For 19 point defects in crystals that contain tin I calculated the change in volume per atom and distance to the site's neighbours with rev-vdW-DF2, using VASP, and collected the results in the table below.

```
crystal     crystal structure                      defect  change in volume (%)  mean distance to neighbours (Å)
ZnSnPb2O5                P3m1  Cl-doped, cell of 36 atoms                 6.214                             2.81
PtSn2Se5S                P3m1   I-doped, cell of 36 atoms                 2.105                             2.75
Mg2CdSnO4                  Pm  Ag-doped, cell of 32 atoms                 1.734                             2.51
GeSn3C2                  P3m1                       25% B                 1.549                             2.27
Ge4SnTe5                  R3m                       20% I                 0.917                             3.32
Sn2SeS3                  P3m1                      25% Bi                 0.869                             3.35
GeSnS2                 Pmn2_1                      25% Bi                 0.224                             2.82
TiSn2S6                 P-3m1  Zr-doped, cell of 36 atoms                -0.112                             2.57
PtSnSe2S2                P3m1   P-doped, cell of 24 atoms                -0.181                             2.60
BaSnF4                 P4/nmm  In-doped, cell of 24 atoms                -0.545                             2.21
Sn3Se4S2                P-3m1   P-doped, cell of 36 atoms                -1.494                             2.64
HfSnSe2S2                P3m1  Ga-doped, cell of 24 atoms                -1.740                             2.62
CuSn5O6                  P4mm                     8.33% N                -1.972                             1.92
SnO                    P4/nmm                       25% N                -2.943                             2.18
SnBiSbTe4                 R3m   P-doped, cell of 28 atoms                -2.946                             2.98
ScSnSbTe4                 R3m   P-doped, cell of 28 atoms                -3.051                             2.89
SnPbO2                   Imma                      25% Al                -3.075                             1.85
TiSn2Se2S4               P3m1                      25% Al                -3.340                             2.53
SnSe2               CdI2 type  Mg-doped, cell of 27 atoms                -4.795                             2.74
```

In this table I can't see any clear relation between distance to the site's neighbours and change in volume per atom. The distance to the site's neighbours hardly separates Ag-doped Mg2CdSnO4 (2.51 Å) from TiSn2Se2S4 with 25% Al (2.53 Å), but the change in volume per atom does: 1.734 % for the first and -3.340 % for the second.